I have now computed band gap and mean nearest-neighbour distance for 10 films with (11-20) faces with r2SCAN, running the unnamed code, and the results are collected in the following table.

```json
[
  {"crystal": "CoNi2PdSi6Ge2(11-20)", "crystal structure": "–", "film": "8 Å, Pd at the surface", "band gap (eV)": 0.0, "mean nearest-neighbour distance (Å)": 2.34},
  {"crystal": "ScInCdO4(11-20)", "crystal structure": "R3m", "film": "5.2 Å", "band gap (eV)": 1.8, "mean nearest-neighbour distance (Å)": 2.04},
  {"crystal": "V2Ru3Ge2(11-20)", "crystal structure": "R3m", "film": "6.2 Å", "band gap (eV)": 0.0, "mean nearest-neighbour distance (Å)": 2.47},
  {"crystal": "Al3Ni2(11-20)", "crystal structure": "P-3m1", "film": "6.0 Å", "band gap (eV)": 0.0, "mean nearest-neighbour distance (Å)": 2.40},
  {"crystal": "MgSc2N(11-20)", "crystal structure": "P6_3/mmc", "film": "4.8 Å", "band gap (eV)": 0.0, "mean nearest-neighbour distance (Å)": 2.33},
  {"crystal": "HfCdO3(11-20)", "crystal structure": "R3c", "film": "11.0 Å", "band gap (eV)": 2.8, "mean nearest-neighbour distance (Å)": 2.05},
  {"crystal": "NbN(11-20)", "crystal structure": "NiAs type", "film": "8.9 Å", "band gap (eV)": 0.0, "mean nearest-neighbour distance (Å)": 2.12},
  {"crystal": "NbWCN(11-20)", "crystal structure": "P3m1", "film": "8.7 Å", "band gap (eV)": 0.0, "mean nearest-neighbour distance (Å)": 2.12},
  {"crystal": "MgZn2N2(11-20)", "crystal structure": "P-3m1", "film": "9.9 Å", "band gap (eV)": 0.8, "mean nearest-neighbour distance (Å)": 1.93},
  {"crystal": "TiAl4(11-20)", "crystal structure": "R-3m", "film": "7.3 Å", "band gap (eV)": 0.0, "mean nearest-neighbour distance (Å)": 2.73}
]
```

Broadly, a crystal with a larger mean nearest-neighbour distance has a smaller band gap in these results. The trend does not hold for HfCdO3(11-20) and MgZn2N2(11-20). Although the mean nearest-neighbour distance of HfCdO3(11-20) is larger (2.05 Å compared with 1.93 Å), its band gap of 2.8 eV is larger than the 0.8 eV of MgZn2N2(11-20). The mean nearest-neighbour distance ranges from 1.93 Å for MgZn2N2(11-20) to 2.73 Å for TiAl4(11-20).